## Volume per atom and formation energy for a set of crystals that contain potassium

The volume per atom and formation energy shown below were computed for 11 crystals that contain potassium using PET-MAD-S 1.6 in UPET. The mean atomic mass listed in the table follows from the formula alone and was not computed.

| crystal | structure | volume per atom (Å³) | formation energy (eV/atom) | mean atomic mass (u) |
|---|---|---|---|---|
| K2PdH4 | I4/mmm | 18.48 | −0.334 | 26.95 |
| RbKAlAgF6 | F-43m | 14.92 | −3.079 | 37.34 |
| KCdF3 | cubic perovskite | 16.76 | −2.705 | 41.70 |
| CsK2NaCl4 | Amm2 | 32.88 | −2.066 | 46.99 |
| K3SI | R3 | 43.12 | −1.439 | 55.25 |
| K2Na2Pb2PN3 | Fmm2 | 23.13 | 0.292 | 61.16 |
| K4AgAuP2 | C2/m | 27.82 | −0.536 | 65.40 |
| K5Ba2Sb3 | I4/mmm | 44.34 | −0.807 | 83.54 |
| KLiAgI3 | Pmm2 | 35.61 | −1.242 | 89.10 |
| KSnSb | P6_3mc | 36.54 | −0.453 | 93.19 |
| KTlPb2I6 | P4/mmm | 49.66 | −0.977 | 141.93 |

Among these crystals, KTlPb2I6 has the largest volume per atom, at 49.66 Å³, while RbKAlAgF6 has the smallest, at 14.92 Å³. On the whole, the mean atomic mass is higher where the volume per atom is larger, although the trend is not strict. Not every pair follows this pattern. Although CsK2NaCl4 has a larger volume per atom than K2Na2Pb2PN3, 32.88 Å³ versus 23.13 Å³, its mean atomic mass of 46.99 u is lower than that of K2Na2Pb2PN3, which is 61.16 u. For the 3 entries that contain iodine, the mean volume per atom comes to 42.80 Å³. The other entries average 26.86 Å³.